**Density, effective electron mass and volume per atom across a set of crystals that contain hydrogen**

For 8 crystals that contain hydrogen, the density, effective electron mass and volume per atom were calculated with r2SCAN+D4 using the unnamed plane-wave code, and the results are collected in the following table. Some of these crystals exist only on paper, and calculations of this kind do not reveal whether they can be made.

```json
[
  {"crystal": "AsH4F", "structure": "P6_3mc", "density (g/cm³)": 1.02, "electron mass (mₑ)": 0.603, "volume per atom (Å³)": 26.499},
  {"crystal": "LiH3Se3C", "structure": "Pna2_1", "density (g/cm³)": 2.53, "electron mass (mₑ)": 4.458, "volume per atom (Å³)": 21.210},
  {"crystal": "CuHClF", "structure": "R3m", "density (g/cm³)": 2.92, "electron mass (mₑ)": 0.395, "volume per atom (Å³)": 16.903},
  {"crystal": "As2H2C9S2Cl2", "structure": "P-1", "density (g/cm³)": 2.40, "electron mass (mₑ)": 3.111, "volume per atom (Å³)": 16.076},
  {"crystal": "HgH4C3NCl2", "structure": "P-1", "density (g/cm³)": 3.54, "electron mass (mₑ)": 1.932, "volume per atom (Å³)": 13.871},
  {"crystal": "NaH3SeO5", "structure": "Cc", "density (g/cm³)": 2.71, "electron mass (mₑ)": 0.633, "volume per atom (Å³)": 11.315},
  {"crystal": "H4CSN2", "structure": "Pnma", "density (g/cm³)": 1.50, "electron mass (mₑ)": 1.455, "volume per atom (Å³)": 10.563},
  {"crystal": "H3C4O", "structure": "P2_1/c", "density (g/cm³)": 1.40, "electron mass (mₑ)": 2.901, "volume per atom (Å³)": 9.969}
]
```

Within this set, the volume per atom of a crystal gives little indication of its effective electron mass. Of the crystals listed, LiH3Se3C has the largest effective electron mass (4.458 mₑ), while the smallest effective electron mass belongs to CuHClF (0.395 mₑ).